Computed density of states near the Fermi level, mean nearest-neighbour distance and minimum optical phonon frequency, crystals of space group R3m

I ran PBE calculations in VASP for 6 crystals of space group R3m and collected their density of states near the Fermi level, mean nearest-neighbour distance and minimum optical phonon frequency in the table below.

```
crystal   DOS within 0.2 eV of the Fermi level (states/eV per atom)  mean nearest-neighbour distance (Å)  min. optical phonon at Γ (cm⁻¹)
LuScBiSb                                                       0.18                                2.998                               92
WSiC2                                                          0.40                                1.939                              136
NaZrS2                                                         0.41                                2.676                              125
InAuTeSe                                                       0.23                                2.718                               28
NbSiC2                                                         0.46                                1.967                              142
Ta3C2                                                          0.43                                2.181                               91
```

Sorting by minimum optical phonon frequency roughly reverses the order by mean nearest-neighbour distance, since higher minimum optical phonon frequencies tend to come with smaller mean nearest-neighbour distances. One pair that does not fit is LuScBiSb (minimum optical phonon frequency 92 cm⁻¹, mean nearest-neighbour distance 2.998 Å) and InAuTeSe (minimum optical phonon frequency 28 cm⁻¹, mean nearest-neighbour distance 2.718 Å). The minimum optical phonon frequency of LuScBiSb is higher, and still its mean nearest-neighbour distance is larger. The minimum optical phonon frequency is almost equal for LuScBiSb and Ta3C2, 92 cm⁻¹ against 91 cm⁻¹, yet the mean nearest-neighbour distance differs clearly, 2.998 Å against 2.181 Å. NbSiC2 has the highest minimum optical phonon frequency in the table, 142 cm⁻¹, and InAuTeSe has the lowest minimum optical phonon frequency, 28 cm⁻¹. Averaged over the 3 crystals that contain carbon, the minimum optical phonon frequency is 123 cm⁻¹. For the rest it is 82 cm⁻¹.